Below, 13 crystals of three elements are listed together with their maximum zone-centre phonon frequency without LO shift and elastic constant C44. All values were obtained from calculations with PET-OMat-S in UPET.

| crystal | structure | max. phonon at Γ, no LO shift (cm⁻¹) | C44 (GPa) |
|---|---|---|---|
| SrMnF6 | Fm-3m | 595 | 7 |
| Al3CoN | R3m | 617 | 23 |
| Ti2Nb3Ge3 | P6_3/mcm | 385 | 27 |
| Ga2TlSb3 | I-4m2 | 196 | 27 |
| GaIn5P6 | P31m | 333 | 29 |
| Si5Ge2C3 | I-4m2 | 691 | 40 |
| Al3Sb2As | P-4m2 | 345 | 40 |
| ZrTiGe | P4/nmm | 269 | 48 |
| TiCu4Mo | F-43m | 356 | 49 |
| Ni3Ag2P | R-3m | 336 | 55 |
| NbMnBi2 | P-3m1 | 171 | 63 |
| TaCu6W | P4/mmm | 245 | 77 |
| Nb5CN4 | R-3m | 652 | 140 |

With 691 cm⁻¹, the maximum zone-centre phonon frequency without LO shift of Si5Ge2C3 is the highest in the table. That of NbMnBi2, 171 cm⁻¹, is the lowest. In the present data, the elastic constant C44 and the maximum zone-centre phonon frequency without LO shift are not related in any evident way.